Table of density of states near the Fermi level, maximum atomic spin moment and change in volume per atom: tin-doped crystals

Each of the 7 tin-doped crystals below was calculated with PBE in VASP, and the table gives the resulting density of states near the Fermi level, maximum atomic spin moment and change in volume per atom.

| crystal | crystal structure | defect | DOS within 0.4 eV of the Fermi level (states/eV per atom) | max. spin moment of an atom (μB) | change in volume (%) |
|---|---|---|---|---|---|
| MnPtSb | half-Heusler | Sn-doped, cell of 24 atoms | 0.33 | 3.9 | -0.3 |
| CrH2 | fluorite | Sn-doped, cell of 24 atoms | 0.41 | 2.8 | 22.8 |
| LiFeAs | P4/nmm | Sn-doped, cell of 24 atoms | 0.63 | 1.7 | 1.7 |
| CrSb2 | I4/mcm | Sn-doped, cell of 24 atoms | 0.69 | 2.2 | -0.5 |
| GaNi3 | Cu3Au type | Sn-doped, cell of 32 atoms | 0.90 | 0.3 | 1.7 |
| Co | fcc | Sn-doped, cell of 27 atoms | 1.13 | 1.7 | 2.8 |
| GaRu3 | P6_3/mmc | Sn-doped, cell of 24 atoms | 1.34 | 0.3 | 1.8 |

In most cases a crystal whose maximum atomic spin moment is larger than another's has a density of states near the Fermi level that is lower. Sn-doped CrSb2 and Sn-doped LiFeAs go the other way. Although the maximum atomic spin moment of Sn-doped CrSb2 is larger (2.2 μB versus 1.7 μB), its density of states near the Fermi level of 0.69 states/eV per atom is higher than the 0.63 states/eV per atom found for Sn-doped LiFeAs.